The following table summarizes calculated formation energy and net spin moment per atom for 9 crystals of three elements. The calculations employed optB88-vdW as implemented in SIESTA. The mean atomic mass is not a computed quantity but follows directly from the chemical formula.

| crystal | formation energy (eV/atom) | net moment per atom (μB) | mean atomic mass (u) |
|---|---|---|---|
| MnPbCl6 (Pmma) | -1.0239 | 0.487 | 59.4 |
| Mn2TeSe (P-6m2) | -0.2635 | 0.000 | 79.1 |
| CoCuPt (P3m1) | 0.0452 | 0.000 | 105.9 |
| TiCo2Ni (P4/mmm) | -0.3755 | 0.365 | 56.1 |
| CoCuAg (P3m1) | 0.3029 | 0.000 | 76.8 |
| CoNiPt2 (Cm) | -0.0554 | 0.810 | 126.9 |
| CoAg2Au (Pmm2) | 0.2785 | 0.443 | 117.9 |
| Mn2TeS (P-6m2) | -0.3911 | 0.000 | 67.4 |
| CoPdSi2 (Pmmn) | -0.2895 | 0.078 | 55.4 |

Within this table, no clear relation between the formation energy and the net spin moment per atom is apparent.